Crystals that contain tin: Young's modulus and minimum optical phonon frequency

The table below lists the Young's modulus and minimum optical phonon frequency of 6 crystals that contain tin, all calculated with SevenNet-l3i5 in SevenNet.

```
crystal	structure	Young's modulus (GPa)	min. optical phonon at Γ (cm⁻¹)
ZnAl6SnN8	Pm	243	146
Si14GeSn	P-4m2	109	95
Ba3Ti2SnO9	Cmm2	200	76
PtSi5SnC5	P3m1	195	54
Al2SnPbO6	P-3m1	113	49
Mg2SnPBr3	P4/mmm	63	35
```

- Of all the crystals listed, ZnAl6SnN8 has the highest minimum optical phonon frequency and Mg2SnPBr3 the lowest minimum optical phonon frequency: 146 cm⁻¹ and 35 cm⁻¹, respectively.
- There is a general tendency for the Young's modulus to be higher where the minimum optical phonon frequency is higher, with some exceptions.
- It doesn't hold for Si14GeSn and PtSi5SnC5. With 95 cm⁻¹ against 54 cm⁻¹, Si14GeSn has the higher minimum optical phonon frequency of the two, yet its Young's modulus (109 GPa) is lower than that of PtSi5SnC5 (195 GPa).